In this table, 15 point defects in crystals that contain arsenic appear with their distance to the site's neighbours and change in volume per atom. None of the numbers were measured. All were calculated with PBEsol in GPAW.

```
crystal      crystal structure                                                            defect  mean distance to neighbours (Å)  change in volume (%)
AlBAs2                      Cm                                        Hg-doped, cell of 32 atoms                            2.588                   3.4
Al3Ga2SbAs4                R3m                                        Sn-doped, cell of 30 atoms                            2.717                   2.2
MoAs2                     C2/m                                                            25% Ta                            2.806                   1.8
GaAlAs2                   P3m1                                        Sn-doped, cell of 36 atoms                            2.654                   1.7
AlAs               zinc blende                                                          6.25% Sn                            2.657                   1.6
Ta2Nb2AsP3                  C2                                        Sn-doped, cell of 32 atoms                            2.666                   1.4
In5AsP4                    R3m                                         S-doped, cell of 40 atoms                            2.636                   0.8
GaAs                     I-4m2  S-doped, −3% biaxial strain in the (001) plane, cell of 32 atoms                            2.444                   0.5
Al3GaIn3As7                R3m                                         S-doped, cell of 42 atoms                            2.507                   0.2
Al4GaAs5                  Imm2                                        Si-doped, cell of 30 atoms                            2.422                   0.1
Ga2SbAs                  P-4m2                                                          12.5% Sn                            2.579                   0.0
CdSnAs2                  I-42d                                                          12.5% Al                            2.501                  -0.4
NbAs                    I4_1md                                                          5.56% Mo                            2.580                  -0.4
GaIn2As3                 I-4m2                                                            25% Cd                            2.597                  -0.9
AlB2Sb2As                 P3m1                                         P-doped, cell of 24 atoms                            1.978                  -1.0
```

Across the table, a larger distance to the site's neighbours is mostly found in crystals whose change in volume per atom is larger. Against this tendency, S-doped GaAs has a larger change in volume per atom than GaIn2As3 with 25% Cd (0.5 % against -0.9 %) but a smaller distance to the site's neighbours (2.444 Å against 2.597 Å). Hg-doped AlBAs2 and Sn-doped Ta2Nb2AsP3 form a further exception. The change in volume per atom of Hg-doped AlBAs2, 3.4 %, is larger than the 1.4 % of Sn-doped Ta2Nb2AsP3, whereas the distance to the site's neighbours of Hg-doped AlBAs2, 2.588 Å, is smaller than the 2.666 Å of Sn-doped Ta2Nb2AsP3. Of all entries, Hg-doped AlBAs2 has the largest change in volume per atom (3.4 %) and P-doped AlB2Sb2As the smallest (-1.0 %).